Listed below are the lattice parameter a and density of 7 crystals of space group I4/mcm that contain germanium, as obtained from calculations at the r2SCAN level with VASP. The column for mean atomic mass is derived from the chemical formulae rather than from the calculations.

<table>
<tr><th>crystal</th><th>mean atomic mass (u)</th><th>a (Å)</th><th>density (g/cm³)</th></tr>
<tr><td>KGe2Br5</td><td>72.98</td><td>8.34</td><td>3.9</td></tr>
<tr><td>Nb5Ge3</td><td>85.30</td><td>6.68</td><td>8.4</td></tr>
<tr><td>Ta5Ge3</td><td>140.33</td><td>6.63</td><td>14.1</td></tr>
<tr><td>Hf2Ge</td><td>143.20</td><td>6.59</td><td>12.5</td></tr>
<tr><td>W2Ge</td><td>146.77</td><td>6.05</td><td>15.9</td></tr>
<tr><td>HfPdGe2</td><td>107.54</td><td>5.98</td><td>10.7</td></tr>
<tr><td>RuGe2</td><td>82.11</td><td>5.80</td><td>8.8</td></tr>
</table>

With a density of 15.9 g/cm³, W2Ge stands at the top of the set. KGe2Br5 stands at the bottom, with 3.9 g/cm³. For most pairs of crystals in the table, the one with the higher mean atomic mass also has the higher density.

One departure from the trend concerns Nb5Ge3 and RuGe2. With 85.30 u against 82.11 u, Nb5Ge3 has the higher mean atomic mass, but its density (8.4 g/cm³) is lower than that of RuGe2 (8.8 g/cm³). Although the atoms of Nb5Ge3 are heavier, it is the less dense of the two. This follows from the volume per atom, which is 16.774 Å³ for Nb5Ge3 against 15.528 Å³ for RuGe2.